Calculated volume per atom and net spin moment per atom of 6 crystals that contain nitrogen (PBEsol, GPAW 26.7.0).

\begin{tabular}{lrr}
\hline
crystal & volume per atom (Å³) & net moment per atom (μB) \\
\hline
TiFe3N (Pm-3m) & 10.280 & 0.26 \\
ZrTi3CrN5 (Cm) & 9.709 & 0.16 \\
CrN (I4/mmm) & 8.470 & 0.00 \\
TiCrCN (Pmmm) & 9.131 & 0.00 \\
TiTaCrN3 (P-3m1) & 9.465 & 0.33 \\
Ti2NbVCr2N6 (P3m1) & 9.122 & 0.35 \\
\hline
\end{tabular}

Net spin moment per atom and volume per atom show no clear relation in this table. The volume per atom ranges from 8.470 Å³ for CrN to 10.280 Å³ for TiFe3N.